Results for sheets that contain germanium: effective electron mass and electron affinity

All values in the table were calculated with rev-vdW-DF2 using VASP. They cover the effective electron mass and electron affinity of 9 sheets that contain germanium.

| crystal | form | electron mass (mₑ) | electron affinity (eV) |
|---|---|---|---|
| GeSiO3 | single layer | 1.25 | 1.8 |
| TlGeF3 | 2 layers | 0.86 | 2.6 |
| GeSn3O4 | single layer | 0.45 | 2.9 |
| GeSe | single layer | 0.32 | 3.5 |
| GeS | 4 layers | 1.67 | 3.8 |
| GeO | 5 layers | 0.36 | 3.9 |
| GeSb2Te4 | single layer | 0.10 | 4.3 |
| GeBiSbTe4 | 2 layers | 0.09 | 4.4 |
| GeSnBi4Te8 | single layer | 0.10 | 4.5 |

GeS marks the upper end of the effective electron mass range with 1.67 mₑ, and GeBiSbTe4 the lower end with 0.09 mₑ. Electron affinity and effective electron mass mostly move in opposite directions in this set. The trend does not hold for GeS compared with TlGeF3. With an electron affinity of 3.8 eV against 2.6 eV, GeS still has the larger effective electron mass, 1.67 mₑ against 0.86 mₑ. Averaged over the 3 crystals that contain tellurium, the effective electron mass is 0.10 mₑ, against 0.82 mₑ for the rest.